This table lists ionisation energy and minimum direct gap for 15 films with (010) faces. All values were calculated with PBE in GPAW 26.7.0.

| crystal | crystal structure | film | ionisation energy (eV) | minimum direct gap (eV) |
|---|---|---|---|---|
| Ga2InSb3(010) | Imm2 | 20.2 Å | 4.48 | 0.26 |
| ZnHg2Te3(010) | Imm2 | 20.6 Å | 4.99 | 0.35 |
| ZrSiC2(010) | Pmc2_1 | 6.2 Å | 3.74 | 0.47 |
| Ca4TeCI2(010) | C2/m | 10.4 Å | 2.89 | 0.57 |
| TaNO(010) | P2_1/c | 5.1 Å | 3.32 | 0.70 |
| SnPbTe2(010) | C2/m | 9.2 Å | 4.37 | 0.77 |
| Al2SbP(010) | Cm | 8.3 Å | 5.24 | 1.22 |
| Pb5Se4S(010) | Immm | 6.2 Å | 4.44 | 1.26 |
| HfSnO4(010) | Cmmm | 10.3 Å | 6.95 | 1.34 |
| Na2ZnGeO4(010) | C2/m | 7.6 Å | 4.31 | 1.44 |
| Cd5Se2S3(010) | Cm | 6.4 Å | 5.79 | 1.61 |
| In2Sb2Te5Se(010) | Cm | 4.3 Å | 5.32 | 1.65 |
| BiSb3Te4Se2(010) | Cm | 4.2 Å | 5.11 | 1.67 |
| Ti2N2O(010) | Cc | 7.7 Å | 6.26 | 1.79 |
| ZrHfSeO3(010) | – | 10 Å, Se at the surface | 6.45 | 2.19 |

A higher ionisation energy tends to go with a larger minimum direct gap. Ga2InSb3(010) and TaNO(010) run against this tendency. The ionisation energy of Ga2InSb3(010) is higher, at 4.48 eV against 3.32 eV. Yet its minimum direct gap is smaller, at 0.26 eV against 0.70 eV. Ga2InSb3(010) and Pb5Se4S(010) are close in ionisation energy (4.48 eV and 4.44 eV). They are far apart in minimum direct gap (0.26 eV and 1.26 eV). The ionisation energy ranges from 2.89 eV for Ca4TeCI2(010) to 6.95 eV for HfSnO4(010).